Let's start with the table. It holds the ionisation energy and electron affinity of 9 films that contain indium, all computed with PBE+D3(BJ) in CP2K.

| crystal | crystal structure | film | ionisation energy (eV) | electron affinity (eV) |
|---|---|---|---|---|
| In2Si2O7(110) | C2/m | 5.1 Å | 7.381 | 5.507 |
| AlInO3(001) | C2/m | 11.7 Å | 6.546 | 5.639 |
| In2O3(0001) | R-3c | 9.8 Å | 6.527 | 5.220 |
| InN(11-20) | wurtzite | 3.6 Å | 5.589 | 4.499 |
| InP(110) | zinc blende | 8.4 Å | 5.331 | 4.071 |
| InAs(110) | zinc blende | 8.6 Å | 4.884 | 4.073 |
| In5SbAs2P2(100) | Imm2 | 6.6 Å | 4.866 | 4.322 |
| AlGaInSb3(11-20) | P3m1 | 4.4 Å | 4.830 | 3.732 |
| AlGa2In3As3P3(10-10) | P31m | 18.5 Å | 4.644 | 3.917 |

The ionisation energy is highest for In2Si2O7(110) (7.381 eV) and lowest for AlGa2In3As3P3(10-10) (4.644 eV). Roughly speaking, the crystals that have the larger electron affinity are also the ones with the higher ionisation energy, though there are exceptions. One pair that breaks the pattern is In5SbAs2P2(100) and InP(110). The electron affinity of In5SbAs2P2(100) is 4.322 eV and that of InP(110) is 4.071 eV, yet the ionisation energy of In5SbAs2P2(100), 4.866 eV, is lower than the 5.331 eV of InP(110).